This table gives calculated values, not measured ones: the volume per atom and density of 15 crystals that contain tellurium, obtained with PET-OMat-S+D3(BJ) in UPET. The mean atomic mass in the table follows from the formula and is not a calculated result.

| crystal | structure | volume per atom (Å³) | mean atomic mass (u) | density (g/cm³) |
|---|---|---|---|---|
| Bi2Te2Se | R-3m | 31.6 | 150.43 | 7.90 |
| Cd5TeSeS3 | Imm2 | 27.6 | 86.48 | 5.20 |
| GaTe | P-6m2 | 29.8 | 98.66 | 5.50 |
| InCuTe2 | P-4m2 | 26.7 | 108.39 | 6.75 |
| In6TeSe3S2 | Cm | 29.4 | 93.13 | 5.26 |
| Zn3CdTe4 | Pmm2 | 29.7 | 102.37 | 5.73 |
| Bi4Te3S3 | R3m | 29.3 | 131.49 | 7.46 |
| Ga2TeSe | P3m1 | 27.1 | 86.50 | 5.30 |
| WMoTe2Se2 | Imm2 | 22.3 | 115.49 | 8.62 |
| Al2TeSe | Cm | 27.6 | 65.13 | 3.91 |
| Zn2CdTe2Se | I-4m2 | 28.2 | 96.22 | 5.66 |
| HgCdTe2 | P-4m2 | 35.0 | 142.05 | 6.75 |
| Na4Ag4Te2SeS | I4mm | 22.2 | 74.14 | 5.54 |
| Zn5TeSe4 | I-4m2 | 23.7 | 77.04 | 5.39 |
| HgCdTe2 | P3m1 | 34.9 | 142.05 | 6.75 |

Ranking the crystals by density and by mean atomic mass gives broadly similar orders, with a higher density usually meaning a higher mean atomic mass. The tendency does not hold between Na4Ag4Te2SeS and In6TeSe3S2: the density is 5.54 g/cm³ for Na4Ag4Te2SeS and 5.26 g/cm³ for In6TeSe3S2, but the mean atomic mass is 74.14 u for Na4Ag4Te2SeS and 93.13 u for In6TeSe3S2, so Na4Ag4Te2SeS has the lower mean atomic mass.

Although In6TeSe3S2 has the heavier atoms, it has the lower density. The reason is the volume per atom: 29.4 Å³ for In6TeSe3S2 against 22.2 Å³ for Na4Ag4Te2SeS. The extra room more than offsets the extra mass. WMoTe2Se2 has the highest density in the table, at 8.62 g/cm³, and Al2TeSe the lowest, at 3.91 g/cm³.